In this experiment the volume per atom, longitudinal speed of sound and transverse speed of sound of 16 crystals that contain gallium were computed with PET-OMAD-S, and UPET was used for all runs. The table collects the results.

| crystal | structure | volume per atom (Å³) | longitudinal speed of sound (km/s) | transverse speed of sound (km/s) |
|---|---|---|---|---|
| GaAl3As4 | Pm | 22.9 | 5.322 | 2.94 |
| CaGa | Cmcm | 25.0 | 4.394 | 2.63 |
| AlGaF6 | R-3 | 11.4 | 5.202 | 3.65 |
| ZnAlGaSe4 | I-4 | 23.5 | 3.960 | 2.32 |
| ScAl2GaN4 | R-3m | 9.3 | 9.449 | 5.68 |
| Ga2CuAgSe4 | Aem2 | 23.0 | 3.950 | 1.93 |
| Al2Ga4As3P3 | C2 | 21.4 | 5.479 | 3.09 |
| GaInF6 | R-3 | 13.4 | 3.667 | 2.48 |
| Sc5GaN6 | P-6m2 | 12.8 | 8.034 | 4.25 |
| VGaC2 | P3m1 | 11.7 | 6.774 | 3.11 |
| Ga2InAs2P | Imm2 | 23.5 | 4.559 | 2.52 |
| Sr6GaP5 | P6_3/mcm | 31.0 | 4.455 | 2.60 |
| SrGa2 | P6/mmm | 25.0 | 3.887 | 2.32 |
| Ga3InAsP3 | P3m1 | 22.1 | 5.077 | 2.84 |
| GaInCu2S4 | I-42m | 19.5 | 4.944 | 2.42 |
| GaBP2 | R3m | 15.5 | 7.163 | 4.14 |

Of all crystals in the table, Sr6GaP5 has the largest volume per atom, at 31.0 Å³, and ScAl2GaN4 the smallest, at 9.3 Å³. Crystals with a larger volume per atom tend to have a lower transverse speed of sound. The tendency does not hold for GaAl3As4 compared with GaInF6. With 22.9 Å³ its volume per atom is larger than the 13.4 Å³ of GaInF6, while its transverse speed of sound of 2.94 km/s is higher than 2.48 km/s.

Not all of the crystals here are known to be makeable. Some exist only on paper, and the calculations do not settle the question.